## Maximum shift of a host atom and outward shift of the neighbours in indium vacancies, computed values

For 8 indium vacancies, maximum shift of a host atom and outward shift of the neighbours were computed using r2SCAN+D3(BJ)-ATM in the unnamed code, and the results are collected below.

| crystal | crystal structure | defect | max. shift of a host atom (Å) | mean outward shift of neighbours (Å) |
|---|---|---|---|---|
| In5AgSe4S4 | P-42m | In vacancy (next to 4 S), cell of 27 atoms | 0.144 | 0.03 |
| InN | wurtzite | In vacancy, cell of 35 atoms | 0.279 | 0.21 |
| GaInAs2 | R3m | In vacancy, cell of 27 atoms | 0.450 | -0.32 |
| GaIn5Sb2P4 | C222 | In vacancy (site 3 of 3), cell of 23 atoms | 0.234 | -0.18 |
| InAgGeSe4 | I-4 | In vacancy, cell of 34 atoms | 1.083 | -0.66 |
| GaIn3Sb4 | I-42m | In vacancy (site 2 of 2), cell of 39 atoms | 0.412 | -0.41 |
| Sc2AlInO6 | R3 | In vacancy, cell of 39 atoms | 0.322 | 0.15 |
| In2CuAgS4 | P-4m2 | In vacancy, cell of 31 atoms | 0.320 | -0.20 |

At 1.083 Å, the maximum shift of a host atom of the In vacancy in InAgGeSe4 is the largest in the set, while the In vacancy in In5AgSe4S4 sits at the bottom with 0.144 Å. Sorting by outward shift of the neighbours puts the crystals roughly, but not strictly, in order of falling maximum shift of a host atom. The In vacancy in InN and the In vacancy in In5AgSe4S4 go against this: the In vacancy in InN has the larger outward shift of the neighbours (0.21 Å against 0.03 Å), yet its maximum shift of a host atom is larger, 0.279 Å against 0.144 Å.